# Computed maximum atomic spin moment and maximum gap near the Fermi level, point defects in crystals that contain fluorine

VASP 6.6.1 was used with r2SCAN to calculate the maximum atomic spin moment and maximum gap near the Fermi level of the 12 point defects in crystals that contain fluorine tabulated below.

```
crystal,crystal structure,defect,max. spin moment of an atom (μB),max. gap near the Fermi level (eV)
MnF2,P4_2/mnm,"F vacancy, cell of 23 atoms",4.7,1.060
RbSO2F,P2_1/m,12.5% H,0.4,1.681
ZrVF6,Fm-3m,"V vacancy, cell of 31 atoms",2.3,1.787
CuGeF6,P-1,"F vacancy (site 2 of 3), cell of 31 atoms",0.7,1.846
AlTlF4,P4/mmm,12.5% O,0.6,3.007
BaSr3F8,Pm-3m,"H interstitial, cell of 25 atoms",0.4,3.866
ZnF2,P4_2/mnm,"Zn vacancy, cell of 23 atoms",0.2,4.733
MgF2,rutile,"F vacancy, cell of 23 atoms",0.0,5.181
LiF,wurtzite,"S-doped, cell of 36 atoms",0.5,5.368
NaMgF3,Pnma,"F vacancy (3-fold site), cell of 39 atoms",0.0,5.679
LiAsF6,R-3,"Si-doped, cell of 32 atoms",0.2,6.335
RbMgF3,cubic perovskite,"Mg vacancy, cell of 39 atoms",0.2,8.376
```

Across the set, maximum gap near the Fermi level ranges from 1.060 eV for the F vacancy in MnF2 to 8.376 eV for the Mg vacancy in RbMgF3. Crystals with a larger maximum atomic spin moment generally have a smaller maximum gap near the Fermi level, although the pattern is not without exceptions. One counter-example is AlTlF4 with 12.5% O, whose maximum atomic spin moment of 0.6 μB is larger than the 0.4 μB of RbSO2F with 12.5% H. Even so, its maximum gap near the Fermi level is larger, at 3.007 eV compared with 1.681 eV. Averaged over the 3 entries that contain magnesium, the maximum gap near the Fermi level is 6.412 eV, compared with 3.298 eV for the rest.